Zinc-doped crystals compared by change in volume per atom, substitution energy and distance to the site's neighbours

The table lists the change in volume per atom, substitution energy and distance to the site's neighbours of 6 zinc-doped crystals, calculated with MACE-MPA-0 in MACE.

| crystal | crystal structure | defect | change in volume (%) | substitution energy (eV) | mean distance to neighbours (Å) |
|---|---|---|---|---|---|
| GaIn5N6 | P31m | Zn-doped, cell of 36 atoms | -0.9 | 0.22 | 2.133 |
| Mg5Al3 | Amm2 | Zn-doped, cell of 64 atoms | -0.1 | -0.09 | 3.043 |
| Al2Cu | CdI2 type | Zn-doped, cell of 27 atoms | -0.3 | 0.11 | 2.770 |
| Cu3AsSe4 | I-42m | Zn-doped, cell of 32 atoms | 1.4 | -0.73 | 2.480 |
| Al | fcc | Zn-doped, cell of 36 atoms | -0.2 | 0.11 | 2.845 |
| InBr | Cmcm | Zn-doped, cell of 24 atoms | -1.7 | 1.03 | 3.119 |

A larger change in volume per atom tends to come with a lower substitution energy. The largest change in volume per atom belongs to Zn-doped Cu3AsSe4 with 1.4 %, the smallest change in volume per atom to Zn-doped InBr with -1.7 %.

The defects are neutral, and their energies are for atoms exchanged with the pure elements.